We run WC calculations in SIESTA on 9 crystals that contain oxygen and collect their maximum atomic spin moments in the table below. The geometry comes from another method: we relax each crystal structure with LDA before computing anything else. The formula alone fixes the mean atomic mass, so that column needs no calculation.

```
crystal	structure	max. spin moment of an atom (μB)	mean atomic mass (u)
MnNi6O8	Fm-3m	2.5	35.7
CdNi2O4	spinel	0.7	42.0
La2TiVO6	Fm-3m	1.2	47.3
MnPt6O8	Fm-3m	2.7	90.2
Hf2TiMoO8	Pmm2	1.5	52.4
ZnNi2O4	spinel	0.8	35.3
ZnCdNi4O8	F-43m	0.7	38.6
VAuC2O6	R-3	1.8	36.8
FeAuC2O6	R-3	3.9	37.3
```

- If we plot maximum atomic spin moment against mean atomic mass for these crystals, we get no clear pattern.
- The 4 crystals that contain nickel have a mean maximum atomic spin moment of 1.2 μB, and the others have one of 2.2 μB.
- VAuC2O6 and FeAuC2O6 have almost the same mean atomic mass, 36.8 u and 37.3 u, but their maximum atomic spin moment differs clearly: 1.8 μB against 3.9 μB.